### Calculated values of gap between filled and empty levels, defect formation energy and maximum atomic spin moment for point defects in crystals that contain caesium

Calculations with PBE, carried out in GPAW 26.7.0, gave the gap between filled and empty levels, defect formation energy and maximum atomic spin moment of 8 point defects in crystals that contain caesium shown in the table.

| crystal | crystal structure | defect | gap between filled and empty levels (eV) | defect formation energy (eV) | max. spin moment of an atom (μB) |
|---|---|---|---|---|---|
| CsKBr2 | R-3m | K vacancy, cell of 27 atoms | 0.000 | 4.7 | 0.07 |
| CsAlO2 | Fd-3m | Al interstitial, cell of 33 atoms | 0.727 | 6.1 | 0.13 |
| Cs2PdCl4 | P4/mmm | Pd vacancy, cell of 27 atoms | 0.000 | 3.4 | 0.23 |
| CsRbCl2O6 | R3m | Cl vacancy (site 2 of 2), cell of 29 atoms | 1.160 | 1.2 | 0.27 |
| CsBr | I4/mmm | Br interstitial, −1.5% biaxial strain in the (001) plane, cell of 33 atoms | 0.080 | 1.2 | 0.28 |
| CsRbTeBr6 | F-43m | Te vacancy, cell of 35 atoms | 0.671 | 3.8 | 0.51 |
| CsKPdBr4 | Pmmm | Br vacancy, cell of 27 atoms | 0.377 | 2.0 | 0.58 |
| Cs2CdFeC6N6 | Fm-3m | C-on-N antisite, cell of 32 atoms | 0.000 | 3.8 | 0.63 |

Within this table, the gap between filled and empty levels could not be predicted from the defect formation energy.

The defects were treated as neutral. Their energies were taken relative to the pure elements as the reservoir for added or removed atoms.